### Substitution energy and density of states near the Fermi level, tin-doped crystals

The table lists substitution energy and density of states near the Fermi level for 7 tin-doped crystals, calculated with PBE+D3(BJ) in GPAW 26.7.0.

<table>
<tr><th>crystal</th><th>crystal structure</th><th>defect</th><th>substitution energy (eV)</th><th>DOS within 0.4 eV of the Fermi level (states/eV per atom)</th></tr>
<tr><td>GaTe</td><td>P6_3/mmc</td><td>Sn-doped, cell of 32 atoms</td><td>0.956</td><td>0.1</td></tr>
<tr><td>Ga3InTe4</td><td>P3m1</td><td>Sn-doped, cell of 32 atoms</td><td>0.698</td><td>0.1</td></tr>
<tr><td>Pt3Se4S2</td><td>P-3m1</td><td>Sn-doped, cell of 36 atoms</td><td>0.040</td><td>0.2</td></tr>
<tr><td>ZrHf2TaSe8</td><td>P2/m</td><td>Sn-doped, cell of 24 atoms</td><td>3.487</td><td>0.3</td></tr>
<tr><td>TiMoTe2S2</td><td>P3m1</td><td>Sn-doped, cell of 24 atoms</td><td>3.208</td><td>0.4</td></tr>
<tr><td>RhAsI</td><td>P3m1</td><td>Sn-doped, cell of 27 atoms</td><td>0.007</td><td>0.5</td></tr>
<tr><td>NbSbS4</td><td>P-6m2</td><td>Sn-doped, cell of 24 atoms</td><td>3.445</td><td>0.5</td></tr>
</table>

Sorting by density of states near the Fermi level gives no clear trend in substitution energy. Substitution energy is highest for Sn-doped ZrHf2TaSe8 (3.487 eV) and lowest for Sn-doped RhAsI (0.007 eV).

The defect energies are for neutral defects, with atoms exchanged with the pure elements.